### A table of crystals of two elements with their formation energy and volume per atom

In the table, 13 crystals of two elements appear with their formation energy and volume per atom. Each value was calculated with PBE in VASP.

```json
[
  {"crystal": "Gd2Zn17 (R-3m)", "formation energy (eV/atom)": -0.24, "volume per atom (Å³)": 16.27},
  {"crystal": "AgRh3 (P4/mmm)", "formation energy (eV/atom)": 0.13, "volume per atom (Å³)": 14.91},
  {"crystal": "Ta2Co (I4/mcm)", "formation energy (eV/atom)": -0.25, "volume per atom (Å³)": 15.56},
  {"crystal": "Zn5Sn7 (I4mm)", "formation energy (eV/atom)": 0.12, "volume per atom (Å³)": 24.00},
  {"crystal": "Zr5Si3 (P6_3/mcm)", "formation energy (eV/atom)": -0.83, "volume per atom (Å³)": 19.33},
  {"crystal": "Al5Ag (C2/m)", "formation energy (eV/atom)": -0.01, "volume per atom (Å³)": 16.73},
  {"crystal": "PdPt2 (P6_3/mmc)", "formation energy (eV/atom)": 0.14, "volume per atom (Å³)": 15.80},
  {"crystal": "In2Au (antifluorite)", "formation energy (eV/atom)": -0.24, "volume per atom (Å³)": 24.96},
  {"crystal": "MoN (P6_3/mmc)", "formation energy (eV/atom)": -0.42, "volume per atom (Å³)": 10.11},
  {"crystal": "GeAs3 (Im-3m)", "formation energy (eV/atom)": 0.11, "volume per atom (Å³)": 20.25},
  {"crystal": "RhRu5 (Pmm2)", "formation energy (eV/atom)": 0.00, "volume per atom (Å³)": 13.79},
  {"crystal": "LaZn (CsCl type)", "formation energy (eV/atom)": -0.32, "volume per atom (Å³)": 26.65},
  {"crystal": "SnO2 (I4/m)", "formation energy (eV/atom)": -1.58, "volume per atom (Å³)": 15.75}
]
```

Of all entries, PdPt2 had the highest formation energy (0.14 eV/atom) and SnO2 the lowest formation energy (-1.58 eV/atom). Sorting the crystals by volume per atom left their formation energy values in no recognisable order. Nearly equal volumes per atom did not mean similar formation energies: PdPt2 and SnO2, at 15.80 Å³ and 15.75 Å³, had formation energies of 0.14 eV/atom and -1.58 eV/atom.